VASP was used with LDA to calculate the minimum direct gap, mean nearest-neighbour distance and in-plane Young's modulus of the 7 sheets that contain chlorine tabulated below.

| crystal | minimum direct gap (eV) | mean nearest-neighbour distance (Å) | in-plane Young's modulus (N/m) |
|---|---|---|---|
| MgCl2 | 6.046 | 2.47 | 40.81 |
| YTeCl | 1.974 | 2.83 | 36.27 |
| BiTeCl | 1.744 | 2.93 | 29.46 |
| SbTeCl | 1.928 | 2.86 | 32.44 |
| ZrHfN2Cl2 | 2.217 | 2.30 | 135.39 |
| AsTeCl | 2.084 | 2.69 | 44.95 |
| ZnCl2 | 4.642 | 2.42 | 43.50 |

On the whole, mean nearest-neighbour distance and in-plane Young's modulus move in opposite directions: where the mean nearest-neighbour distance is larger, the in-plane Young's modulus tends to be lower. One counter-example is AsTeCl, whose mean nearest-neighbour distance of 2.69 Å is larger than the 2.47 Å of MgCl2. Even so, its in-plane Young's modulus is higher, at 44.95 N/m compared with 40.81 N/m. The largest mean nearest-neighbour distance in the table belongs to BiTeCl (2.93 Å), and the smallest to ZrHfN2Cl2 (2.30 Å).